## Density of states near the Fermi level, mean nearest-neighbour distance and density computed for a set of crystals of space group Cm that contain molybdenum

We calculated the density of states near the Fermi level, mean nearest-neighbour distance and density of 13 crystals of space group Cm that contain molybdenum with PBE. The runs were done in CP2K. The table below collects the results. The mean atomic mass column requires no calculation. The formula alone determines it.

| crystal | DOS within 0.2 eV of the Fermi level (states/eV per atom) | mean nearest-neighbour distance (Å) | density (g/cm³) | mean atomic mass (u) |
|---|---|---|---|---|
| W2MoSi3Ge3 | 0.17 | 2.630 | 9.686 | 85.1 |
| TaW2Mo2 | 0.43 | 2.753 | 15.074 | 148.1 |
| Nb2MoSi5Ge | 0.27 | 2.668 | 6.182 | 55.0 |
| TaWMo2P4 | 0.51 | 2.466 | 9.452 | 85.1 |
| Ti2MoSi5Ge | 0.44 | 2.640 | 5.194 | 45.0 |
| W2MoSi5Ge | 0.11 | 2.615 | 8.963 | 75.2 |
| Ta2MoSi5Ge | 0.24 | 2.662 | 8.454 | 74.5 |
| Ti2NiMo3 | 1.15 | 2.627 | 7.983 | 73.7 |
| ZnAlRe2Mo2 | 0.57 | 2.642 | 12.059 | 109.4 |
| TiMoSnTe6 | 0.54 | 2.801 | 6.368 | 114.2 |
| MoSiGe | 0.13 | 2.623 | 7.464 | 65.6 |
| MoAsP | 0.31 | 2.477 | 6.939 | 67.3 |
| WMoN3F3 | 0.39 | 1.850 | 4.961 | 47.4 |

Crystals with a higher density tend to have a higher mean atomic mass. The trend is not strict. The trend does not hold for W2MoSi5Ge and TiMoSnTe6. W2MoSi5Ge has a density of 8.963 g/cm³, which is higher than the 6.368 g/cm³ of TiMoSnTe6. Its mean atomic mass of 75.2 u is still lower than the 114.2 u of TiMoSnTe6.

Of TiMoSnTe6 and W2MoSi5Ge, TiMoSnTe6 has the heavier atoms, yet it is the less dense of the two. Its atoms take up more room, with a volume per atom of 29.79 Å³ against 13.93 Å³. Density is the mean atomic mass divided by the volume per atom. The larger volume per atom of TiMoSnTe6 therefore accounts for the difference. At 15.074 g/cm³, TaW2Mo2 shows the highest density of the set. WMoN3F3 shows the lowest, with 4.961 g/cm³.